Table of maximum zone-centre phonon frequency without LO shift, volume per atom and minimum optical phonon frequency for crystals that contain germanium

For each of 13 crystals that contain germanium, the maximum zone-centre phonon frequency without LO shift, volume per atom and minimum optical phonon frequency were calculated with PBE in GPAW and entered in the table below.

```
crystal            max. phonon at Γ, no LO shift (cm⁻¹)  volume per atom (Å³)  min. optical phonon at Γ (cm⁻¹)
Al2Ge (CdI2 type)                                   280                  17.4                            61.57
Si2Ge3Sn (I-4m2)                                    377                  24.4                            60.18
Si2GeC (Pmm2)                                       597                  15.9                           156.55
Si5Ge (I-4m2)                                       488                  21.0                           111.72
Ge7Pb (Amm2)                                        258                  26.3                            33.09
Mg2AgGe (F-43m)                                     233                  19.6                            69.35
Ni2Ge3 (P-3m1)                                      190                  15.1                            64.37
NaGe2 (CdI2 type)                                   244                  24.4                           103.84
GeSnSe2 (Cm)                                        168                  25.8                            66.45
SiGe2Sn (Pmm2)                                      337                  25.9                            67.59
MgGeN2 (R3m)                                        813                  12.3                           153.02
GeSe2 (I-42d)                                       284                  29.4                            47.39
AuGe2SbTe5 (P3m1)                                   157                  27.9                           -40.35
```

On the whole, the minimum optical phonon frequency is lower where the volume per atom is larger. A departure from this is found for Si5Ge and Ni2Ge3. Although the volume per atom of Si5Ge is larger (21.0 Å³ versus 15.1 Å³), its minimum optical phonon frequency is higher (111.72 cm⁻¹ versus 64.37 cm⁻¹).

With PBE, volumes are generally somewhat overestimated, which makes the densities slightly too low. Where the table gives a negative phonon frequency, this is taken to be an imaginary one, signifying that the structure cannot be regarded as stable in this form.